Calculations with r2SCAN in VASP 6.6.1 supplied the outward shift of the neighbours and maximum shift of a host atom of the 13 point defects in crystals that contain gold shown in the table.

| crystal | crystal structure | defect | mean outward shift of neighbours (Å) | max. shift of a host atom (Å) |
|---|---|---|---|---|
| Au3Pt | Cu3Au type | Au-on-Pt antisite, cell of 32 atoms | 0.02 | 0.016 |
| AuPd | R-3m | Pd-on-Au antisite, cell of 32 atoms | -0.02 | 0.022 |
| AgAuF4 | I4/mcm | Ag-on-Au antisite, cell of 24 atoms | 0.03 | 0.035 |
| Ag2AuSn | P4/mmm | Sn vacancy, cell of 31 atoms | -0.07 | 0.067 |
| InAg9AuSn | P4mm | Ag vacancy (next to 8 Ag and 4 Au), cell of 23 atoms | -0.05 | 0.077 |
| Cu3Au | Cu3Au type | Au-on-Cu antisite, cell of 32 atoms | 0.06 | 0.082 |
| Li2AuGe | F-43m | Au-on-Li antisite (next to 4 Ge and 4 Li), cell of 32 atoms | 0.00 | 0.083 |
| RbIn6Au4 | P-6m2 | Au-on-In antisite (4-fold site), cell of 33 atoms | 0.06 | 0.124 |
| YAuSn | half-Heusler | Sn-on-Au antisite, cell of 24 atoms | 0.12 | 0.133 |
| BeAu | P2_13 | Au vacancy, cell of 31 atoms | -0.01 | 0.156 |
| RbKAu2 | Heusler | Rb vacancy, cell of 31 atoms | 0.12 | 0.207 |
| SrAu2O4 | I4_1/a | Au vacancy, cell of 27 atoms | 0.17 | 0.238 |
| SrAuSi3 | I4mm | Si vacancy (5-fold site), cell of 24 atoms | 0.22 | 0.268 |

Among the crystals listed, the Si vacancy in SrAuSi3 has the largest outward shift of the neighbours, at 0.22 Å, and the Sn vacancy in Ag2AuSn the smallest outward shift of the neighbours, at -0.07 Å. In most pairs of crystals, the one whose outward shift of the neighbours is larger also has the larger maximum shift of a host atom. One departure from the trend concerns the Au-on-Pt antisite in Au3Pt and the Ag vacancy in InAg9AuSn. The outward shift of the neighbours is 0.02 Å for the Au-on-Pt antisite in Au3Pt and -0.05 Å for the Ag vacancy in InAg9AuSn, while the maximum shift of a host atom is 0.016 Å and 0.077 Å respectively, so the maximum shift of a host atom of the Au-on-Pt antisite in Au3Pt is smaller. The Au-on-Cu antisite in Cu3Au is a further exception when compared with the Au vacancy in BeAu. Its outward shift of the neighbours is larger, 0.06 Å versus -0.01 Å, but its maximum shift of a host atom is smaller, 0.082 Å versus 0.156 Å. The mean outward shift of the neighbours is -0.03 Å for the 3 crystals that contain silver and 0.07 Å for all other crystals in the table.